I calculated the Debye temperature and longitudinal speed of sound of 15 crystals that contain zirconium with SevenNet-l3i5, using SevenNet 0.13.0, and put the results in the table below.

| crystal | structure | elastic Debye temperature (K) | longitudinal speed of sound (km/s) |
|---|---|---|---|
| Ca2ZrTiO6 | C2/m | 631.86 | 8.04 |
| Zr2VN3 | Immm | 587.76 | 7.65 |
| Zr4HfO10 | R-3m | 555.40 | 7.26 |
| Zr2HfTiN4 | Cm | 577.38 | 7.17 |
| ZrHfGe2O8 | P-1 | 572.51 | 7.09 |
| ZrHfTi2N4O2 | P1 | 518.79 | 6.94 |
| Ba2ZrTiO6 | Fm-3m | 534.41 | 6.83 |
| Zr2HfNbN4 | I-4m2 | 509.34 | 6.75 |
| Ba2ZrRuO6 | Fm-3m | 471.80 | 6.30 |
| ZrNbC | P3m1 | 404.77 | 5.85 |
| Zr10AlSi6Sn | P-31m | 339.67 | 5.50 |
| ZrHfCrN3 | P3m1 | 387.07 | 5.43 |
| ZrPt3 | Cu3Au type | 260.14 | 4.29 |
| ZrHf2SnS8 | R3m | 252.43 | 4.18 |
| ZrHfTi2Pb4O12 | I4mm | 290.10 | 4.11 |

The Debye temperature ranges from 252.43 K for ZrHf2SnS8 up to 631.86 K for Ca2ZrTiO6. In general, the longitudinal speed of sound and the Debye temperature go up together here. Where the longitudinal speed of sound is higher, the Debye temperature tends to be higher too. One case that doesn't fit is Zr4HfO10 compared with Zr2HfTiN4. The longitudinal speed of sound of Zr4HfO10 is 7.26 km/s and that of Zr2HfTiN4 is 7.17 km/s, but the Debye temperature of Zr4HfO10 (555.40 K) is lower than the 577.38 K of Zr2HfTiN4.